Tin vacancies and their outward shift of the neighbours and maximum shift of a host atom

The table holds calculated outward shift of the neighbours and maximum shift of a host atom. It covers 7 tin vacancies. The calculations used SevenNet-0 in SevenNet.

| crystal | crystal structure | defect | mean outward shift of neighbours (Å) | max. shift of a host atom (Å) |
|---|---|---|---|---|
| SiSn3 | P-4m2 | Sn vacancy (next to 4 Sn), cell of 31 atoms | -0.5 | 0.5 |
| Si2Ge3Sn | Imm2 | Sn vacancy, cell of 29 atoms | -0.4 | 0.5 |
| SiGeSn2 | R3m | Sn vacancy (next to 1 Si and 3 Sn), cell of 27 atoms | -0.3 | 0.6 |
| SrSnO3 | Imma | Sn vacancy, cell of 29 atoms | 0.1 | 0.3 |
| SnC | zinc blende | Sn vacancy, cell of 31 atoms | 0.1 | 0.1 |
| GeSn3O8 | Cmmm | Sn vacancy (site 2 of 2), cell of 23 atoms | 0.1 | 0.2 |
| ZnCdSn2O6 | R3 | Sn vacancy (site 1 of 2), cell of 39 atoms | 0.2 | 0.3 |

- The outward shift of the neighbours ranges from -0.5 Å for the Sn vacancy in SiSn3 to 0.2 Å for the Sn vacancy in ZnCdSn2O6.
- There is a negative tendency. Where the maximum shift of a host atom is larger, the outward shift of the neighbours is mostly smaller.
- Compare the Sn vacancy in ZnCdSn2O6 and the Sn vacancy in SnC. The maximum shift of a host atom of the Sn vacancy in ZnCdSn2O6 is larger: 0.3 Å against 0.1 Å. But its outward shift of the neighbours is larger: 0.2 Å against 0.1 Å.